The table below lists the minimum optical phonon frequency, Fermi velocity and mean nearest-neighbour distance of 14 crystals with the Heusler structure, calculated with r2SCAN in the unnamed plane-wave code.

| crystal | min. optical phonon at Γ (cm⁻¹) | mean Fermi velocity (×10⁵ m/s) | mean nearest-neighbour distance (Å) |
|---|---|---|---|
| Ac2ZnSn | 80.9 | 4.05 | 3.48 |
| LaInCu2 | 78.9 | 5.87 | 2.97 |
| Mg2ZnAg | 91.2 | 13.27 | 2.84 |
| LiSc2Ir | 149.0 | 4.09 | 2.82 |
| LiTa2Mo | 107.0 | 4.44 | 2.76 |
| ScZn2Au | 112.3 | 6.92 | 2.75 |
| Ti2VPt | 183.2 | 2.82 | 2.70 |
| Li2TiAl | 241.5 | 3.54 | 2.67 |
| Al2CuAg | 99.7 | 8.80 | 2.67 |
| Zn2CuAu | 103.0 | 14.29 | 2.64 |
| AlRu2W | 147.7 | 2.52 | 2.64 |
| AlGaRu2 | 177.9 | 5.23 | 2.59 |
| MnAlRu2 | 230.5 | 3.46 | 2.58 |
| AlGaNi2 | 164.5 | 7.42 | 2.48 |

Of the crystals in the table, Ac2ZnSn had the largest mean nearest-neighbour distance (3.48 Å) and AlGaNi2 the smallest mean nearest-neighbour distance (2.48 Å). The mean nearest-neighbour distance and the minimum optical phonon frequency mostly moved in opposite directions: where the mean nearest-neighbour distance was larger, the minimum optical phonon frequency was usually lower. LiSc2Ir and Al2CuAg went against the tendency. The mean nearest-neighbour distance was larger for LiSc2Ir (2.82 Å) than for Al2CuAg (2.67 Å), while the minimum optical phonon frequency of LiSc2Ir (149.0 cm⁻¹) was higher than that of Al2CuAg (99.7 cm⁻¹). We saw the same kind of deviation for Li2TiAl and AlGaNi2. Here Li2TiAl showed the larger mean nearest-neighbour distance (2.67 Å, compared with 2.48 Å for AlGaNi2), but the minimum optical phonon frequency computed for Li2TiAl, 241.5 cm⁻¹, was higher than the 164.5 cm⁻¹ computed for AlGaNi2. A similar mean nearest-neighbour distance did not mean a similar minimum optical phonon frequency: Li2TiAl had 2.67 Å and 241.5 cm⁻¹, Zn2CuAu had 2.64 Å and 103.0 cm⁻¹.